Here you'll find 13 crystals of four elements. For each, the shear modulus and mean nearest-neighbour distance were calculated with MACE-MPA-0 in MACE 0.3.16.

```
crystal      structure  shear modulus (GPa)  mean nearest-neighbour distance (Å)
CaHfRu4Ge4        C2/m                 38.9                                2.546
Zr2Ni2SiGe      Pmn2_1                 80.4                                2.516
Sr3NbRu2O9        Cmmm                 60.0                                2.156
ZrTa8AlC6        P-6m2                 91.4                                2.292
NiPd2RuGe4          Pm                 44.3                                2.469
Al3GaIn3Sb7        R3m                 20.9                                2.735
NiPtSiGe          P4mm                 50.9                                2.459
ZrNb2WN4            Cm                118.6                                2.186
Ca2SiCO6           R32                 27.8                                1.622
Al2Ga3InP6          Cm                 40.6                                2.394
TaRuWMo          F-43m                 94.5                                2.743
YAl2GaN4            Cm                 55.8                                1.954
RbLaMg4As4        P2/m                 29.1                                2.778
```

The mean nearest-neighbour distance ranges from 1.622 Å for Ca2SiCO6 up to 2.778 Å for RbLaMg4As4. The shear modulus doesn't follow the mean nearest-neighbour distance in any obvious pattern across this table.